Calculated values of the formation energy, effective electron mass, basal-plane lattice thermal conductivity at 300 K and maximum zone-centre phonon frequency without LO shift are reported for 13 crystals of space group R3m that contain selenium. All calculations were performed with the unnamed plane-wave code at the r2SCAN level.

| crystal | formation energy (eV/atom) | electron mass (mₑ) | basal-plane lattice thermal conductivity at 300 K (W/(m K)) | max. phonon at Γ, no LO shift (cm⁻¹) |
|---|---|---|---|---|
| Cd4HgTe3Se2 | −0.545 | 0.05 | 2 | 184.12 |
| Cd5Te2Se2S | −0.666 | 0.09 | 4 | 271.90 |
| ZnCd4Te3Se2 | −0.631 | 0.10 | 4 | 215.34 |
| Cd5Te4Se | −0.594 | 0.10 | 4 | 182.80 |
| Cd5Se4S | −0.770 | 0.10 | 7 | 275.56 |
| MgCd4Te3Se2 | −0.737 | 0.11 | 4 | 300.61 |
| Zn5Cd2Se7 | −0.799 | 0.12 | 7 | 239.96 |
| Zn5Te2Se3 | −0.705 | 0.12 | 11 | 235.60 |
| Zn5Te2Se2S | −0.715 | 0.14 | 10 | 313.89 |
| Zn5Te4Se | −0.603 | 0.14 | 11 | 220.64 |
| Zn5TeSeS3 | −0.828 | 0.16 | 11 | 330.84 |
| Zn3CdSeS3 | −0.900 | 0.17 | 11 | 309.54 |
| Al4CdAs4Se | −0.648 | 0.34 | 21 | 391.83 |

In most cases, the maximum zone-centre phonon frequency without LO shift is lower where the formation energy is higher. One counterexample is found in Al4CdAs4Se, whose formation energy is higher than that of Zn5Cd2Se7 (−0.648 eV/atom against −0.799 eV/atom) while its maximum zone-centre phonon frequency without LO shift is higher (391.83 cm⁻¹ against 239.96 cm⁻¹). The highest formation energy is found for Cd4HgTe3Se2 (−0.545 eV/atom), the lowest for Zn3CdSeS3 (−0.900 eV/atom). Averaged over the 5 crystals that contain sulfur, the formation energy amounts to −0.776 eV/atom. The average over the rest of the table is −0.658 eV/atom.